The table lists the density of states near the Fermi level and substitution energy of 6 bromine-doped crystals. All values were calculated with PBE+D3(BJ) in the unnamed plane-wave code.

| crystal | crystal structure | defect | DOS within 0.4 eV of the Fermi level (states/eV per atom) | substitution energy (eV) |
|---|---|---|---|---|
| NbWTe2Se2 | P-6m2 | Br-doped, cell of 24 atoms | 0.59 | 0.93 |
| NbWS4 | P-6m2 | Br-doped, cell of 24 atoms | 0.36 | 1.02 |
| NbWSeS3 | P3m1 | Br-doped, cell of 24 atoms | 0.31 | 0.74 |
| Pt2Se3S | P3m1 | Br-doped, cell of 24 atoms | 0.29 | 0.53 |
| PtSeS | C2/m | Br-doped, cell of 36 atoms | 0.24 | 0.78 |
| TaMo3Se2S6 | Pm | Br-doped, cell of 24 atoms | 0.15 | 0.07 |

The substitution energy and the density of states near the Fermi level mostly rise together. A crystal with a higher substitution energy usually has a higher density of states near the Fermi level. Compare Br-doped NbWS4 and Br-doped NbWTe2Se2. The substitution energy is higher for Br-doped NbWS4, 1.02 eV against 0.93 eV. Still, the density of states near the Fermi level of Br-doped NbWS4 is lower, 0.36 states/eV per atom against 0.59 states/eV per atom. Br-doped NbWTe2Se2 has the highest density of states near the Fermi level in the table, 0.59 states/eV per atom. The lowest density of states near the Fermi level belongs to Br-doped TaMo3Se2S6, with 0.15 states/eV per atom.

The defects are neutral. Their energies are for atoms exchanged with the pure elements.